Below are calculated values of densities of states near the Fermi level for 7 crystals that contain platinum. The calculations used PBE in Elk. PBEsol was used for the preceding structure relaxation. Mean atomic masses are taken from the formulas.

```json
[
  {"crystal": "BaPt2 (cubic Laves)", "DOS within 0.2 eV of the Fermi level (states/eV per atom)": 0.53, "mean atomic mass (u)": 176},
  {"crystal": "VPt2Te2Se4 (C2/m)", "DOS within 0.2 eV of the Fermi level (states/eV per atom)": 0.54, "mean atomic mass (u)": 112},
  {"crystal": "LiPt3 (Cu3Au type)", "DOS within 0.2 eV of the Fermi level (states/eV per atom)": 0.55, "mean atomic mass (u)": 148},
  {"crystal": "NbPtIrRu (P4mm)", "DOS within 0.2 eV of the Fermi level (states/eV per atom)": 0.73, "mean atomic mass (u)": 145},
  {"crystal": "ZnPt3 (Cu3Au type)", "DOS within 0.2 eV of the Fermi level (states/eV per atom)": 0.90, "mean atomic mass (u)": 163},
  {"crystal": "PtIrMo6 (Pm-3)", "DOS within 0.2 eV of the Fermi level (states/eV per atom)": 1.21, "mean atomic mass (u)": 120},
  {"crystal": "CuPt7 (Fm-3m)", "DOS within 0.2 eV of the Fermi level (states/eV per atom)": 1.26, "mean atomic mass (u)": 179}
]
```

CuPt7 has the highest density of states near the Fermi level in the table, at 1.26 states/eV per atom. BaPt2 has the lowest, at 0.53 states/eV per atom. The density of states near the Fermi level and the mean atomic mass show no clear relation in this table.